# Data brief on crystals that contain silicon: formation energy and mean nearest-neighbour distance

For 10 crystals that contain silicon, I give the formation energy and mean nearest-neighbour distance below. These are calculated values, obtained with SevenNet-0 as implemented in SevenNet.

```
crystal,structure,formation energy (eV/atom),mean nearest-neighbour distance (Å)
SiGeO4,C222_1,-2.240,1.65
Si2GeSnO8,Pmmm,-2.002,1.85
ZrHfSi2O8,Immm,-2.892,1.85
SnSiO4,P2_12_12,-1.990,1.85
NbSi2C3,P3m1,-0.147,1.91
NiPd2PtSi4,Pm,-0.557,2.40
LiCoIrSi,R-3m,-0.530,2.41
HfVSi4,Amm2,-0.445,2.54
TaVSi2Ge2,C2,-0.319,2.58
CaSi2,fluorite,0.574,2.87
```

CaSi2 has the largest mean nearest-neighbour distance here (2.87 Å), while SiGeO4 has the smallest (1.65 Å). On the whole, the formation energy follows the mean nearest-neighbour distance: a larger mean nearest-neighbour distance mostly comes with a higher formation energy. LiCoIrSi and NbSi2C3 do not fit the tendency. With 2.41 Å against 1.91 Å, LiCoIrSi has the larger mean nearest-neighbour distance, while its formation energy of -0.530 eV/atom is lower than the -0.147 eV/atom of NbSi2C3.